**Band gap and formation energy of crystals that contain magnesium**

Here 12 crystals that contain magnesium are set side by side by their band gap and formation energy. Every value was computed with r2SCAN using GPAW 26.7.0.

| crystal | structure | band gap (eV) | formation energy (eV/atom) |
|---|---|---|---|
| Mg3Sc | P6_3/mmc | 0.00 | 0.2448 |
| MgMn6Ge6 | P6/mmm | 0.00 | -0.1431 |
| MgAg | Cmcm | 0.00 | -0.1539 |
| Mg2BeCd2HgTe6 | Pm | 1.59 | -0.6210 |
| Mg6Si2SO | C2/m | 0.25 | -0.7825 |
| CaMg2Sb2 | P-3m1 | 1.22 | -0.8882 |
| CaMgTe4 | P2_1/c | 1.71 | -0.9507 |
| MgZn2CdS4 | Amm2 | 2.40 | -1.1074 |
| Mg3Zn2Cd3S8 | Pm | 2.41 | -1.1722 |
| Mg2SeS | Pmmn | 2.66 | -1.5717 |
| Mg2Zn3Cd3O8 | Pm | 0.97 | -1.7205 |
| MgCl2 | Pna2_1 | 5.98 | -2.0634 |

The band gap and the formation energy tend to pull in opposite directions: where the band gap is larger, the formation energy is usually lower. The trend does not always hold. CaMgTe4 has a larger band gap than Mg2Zn3Cd3O8 (1.71 eV against 0.97 eV), yet its formation energy is higher: -0.9507 eV/atom compared with -1.7205 eV/atom.